What follows is a table of density of states near the Fermi level and mean nearest-neighbour distance for 14 crystals that contain tantalum, computed with LAK in VASP 6.6.1. Mean atomic masses are taken from the formulas rather than calculated.

```
crystal      structure  DOS within 0.2 eV of the Fermi level (states/eV per atom)  mean nearest-neighbour distance (Å)  mean atomic mass (u)
TiTa3C4           Cmmm                                                       0.30                                2.227                  79.8
TaW6Mo            R-3m                                                       0.32                                2.746                 172.5
TaNb2CN2          P3m1                                                       0.40                                2.244                  67.8
Hf2Ta2NbC5        Imm2                                                       0.28                                2.261                  87.2
Ta2PC         P6_3/mmc                                                       0.29                                2.323                 101.2
TaVN2             Pmm2                                                       0.06                                2.162                  65.0
TiTaNbN3          P3m1                                                       0.44                                2.172                  60.6
Ti2TaPd3Ge3       Amm2                                                       0.45                                2.582                  90.4
ScTa5            P-62m                                                       0.98                                2.973                 158.3
TaNbRu2         P4/mmm                                                       0.81                                2.747                 119.0
ZrTa3C4           Cmmm                                                       0.28                                2.254                  85.3
TaW2              Fmmm                                                       0.47                                2.743                 182.9
Ta2NbN3            P-6                                                       0.09                                2.095                  82.8
TaWGe             P3m1                                                       0.43                                2.669                 145.8
```

Of all entries, ScTa5 shows the highest density of states near the Fermi level, 0.98 states/eV per atom, and TaVN2 the lowest, 0.06 states/eV per atom. In general, a larger mean nearest-neighbour distance comes with a higher density of states near the Fermi level in this table. Ta2PC goes against this: its mean nearest-neighbour distance is larger than that of TiTaNbN3 (2.323 Å against 2.172 Å), yet its density of states near the Fermi level is lower, 0.29 states/eV per atom against 0.44 states/eV per atom. Another case that goes against the trend is TaW6Mo versus Ti2TaPd3Ge3. TaW6Mo has the larger mean nearest-neighbour distance (2.746 Å against 2.582 Å), yet its density of states near the Fermi level of 0.32 states/eV per atom is lower than the 0.45 states/eV per atom of Ti2TaPd3Ge3. Similar mean nearest-neighbour distance doesn't guarantee similar density of states near the Fermi level. For TaW6Mo and TaNbRu2, the mean nearest-neighbour distance is 2.746 Å and 2.747 Å, while the density of states near the Fermi level is 0.32 states/eV per atom and 0.81 states/eV per atom.